### Calculated minimum direct gap, ionisation energy and electron affinity for films with (0001) faces

We used GPAW with r2SCAN to calculate the minimum direct gap, ionisation energy and electron affinity of 9 films with (0001) faces. The table shows what came out. We did not relax the structures in this step. They had already been relaxed with PBE.

| crystal | crystal structure | film | minimum direct gap (eV) | ionisation energy (eV) | electron affinity (eV) |
|---|---|---|---|---|---|
| Tl6TeO6(0001) | R-3 | 3.7 Å | 3.8 | 5.545 | 1.78 |
| Rb3Bi(0001) | P6_3/mmc | 17.4 Å | 0.4 | 2.104 | 1.82 |
| Y2O3(0001) | P-3m1 | 5.9 Å | 4.7 | 6.666 | 2.20 |
| AlGaO3(0001) | – | 9 Å, Ga at the surface | 4.2 | 6.876 | 2.72 |
| Ga2O3(0001) | R-3c | 9.1 Å | 3.3 | 7.226 | 3.97 |
| Te(0001) | P3_121 | 6.0 Å | 1.0 | 5.840 | 5.35 |
| Ge4Br(0001) | – | 13 Å, H-capped, Br at the surface | 0.3 | 5.685 | 5.43 |
| Ge4Cl(0001) | – | 13 Å, H-capped, Cl at the surface | 0.3 | 6.124 | 5.79 |
| Ge4F(0001) | – | 13 Å, H-capped, F at the surface | 0.3 | 7.224 | 6.93 |

The 4 crystals that contain oxygen have a mean minimum direct gap of 4.0 eV, compared with 0.5 eV for the others. Crystals with a larger minimum direct gap mostly have a smaller electron affinity. One case that goes against this is Y2O3(0001) compared with Tl6TeO6(0001). With a minimum direct gap of 4.7 eV against 3.8 eV, Y2O3(0001) has the larger minimum direct gap, but its electron affinity of 2.20 eV is larger than the 1.78 eV of Tl6TeO6(0001).